**Volume per atom and density of crystals with the wurtzite structure**

The following table contains calculated volume per atom and density for 9 crystals with the wurtzite structure. The calculations used RPBE+D3(BJ) as implemented in GPAW 26.7.0. The mean atomic mass is not a result of the calculations. It follows from the chemical formula.

| crystal | mean atomic mass (u) | volume per atom (Å³) | density (g/cm³) |
|---|---|---|---|
| ZnO | 40.7 | 11.5 | 5.87 |
| CdSe | 95.7 | 26.1 | 6.08 |
| GaAs | 72.3 | 21.2 | 5.67 |
| SiC | 20.0 | 9.7 | 3.44 |
| InAs | 94.9 | 25.6 | 6.15 |
| AlN | 20.5 | 9.8 | 3.47 |
| CdS | 72.2 | 23.2 | 5.16 |
| ZnS | 48.7 | 18.2 | 4.43 |
| GaP | 50.3 | 19.1 | 4.38 |

The volume per atom is largest for CdSe, at 26.1 Å³, and smallest for SiC, at 9.7 Å³. Crystals with a higher mean atomic mass generally have a larger volume per atom as well. Although GaAs has a higher mean atomic mass than CdS (72.3 u and 72.2 u), its volume per atom of 21.2 Å³ is smaller than the 23.2 Å³ of CdS.